Computed mean nearest-neighbour distance and formation energy for crystals that contain hafnium

We calculated the mean nearest-neighbour distance and formation energy of 12 crystals that contain hafnium with LDA in GPAW 26.7.0 and list the results below. The column of mean atomic mass is fixed by the composition and does not depend on the calculations.

```
crystal,mean atomic mass (u),mean nearest-neighbour distance (Å),formation energy (eV/atom)
BaHf2PbO6 (Amm2),80,2.143,-3.26
SrHfGa10Fe2 (Pmmm),77,2.531,-0.33
Hf3TiN4 (P4/mmm),80,2.159,-2.12
ZrHfN2 (P-6m2),74,2.242,-2.14
ZrHf (WC type),135,3.090,0.00
HfS2 (P6_3/mmc),81,2.529,-1.49
HfCo2Si (P4/mmm),81,2.443,-0.56
Sr2HfGeO6 (Fm-3m),52,2.073,-3.20
HfO2 (CdI2 type),70,2.078,-3.58
ZrHf3N4 (P4/mmm),85,2.228,-2.16
ZrHfGe2O8 (I-4m2),45,1.808,-2.91
HfWC (P3m1),125,2.156,-0.46
```

Among these crystals, the mean nearest-neighbour distance is largest for ZrHf (3.090 Å) and smallest for ZrHfGe2O8 (1.808 Å). Crystals with a higher formation energy tend to have a larger mean nearest-neighbour distance as well. HfWC is an exception: its formation energy is higher than that of ZrHfN2 (-0.46 eV/atom against -2.14 eV/atom), yet its mean nearest-neighbour distance is smaller (2.156 Å against 2.242 Å).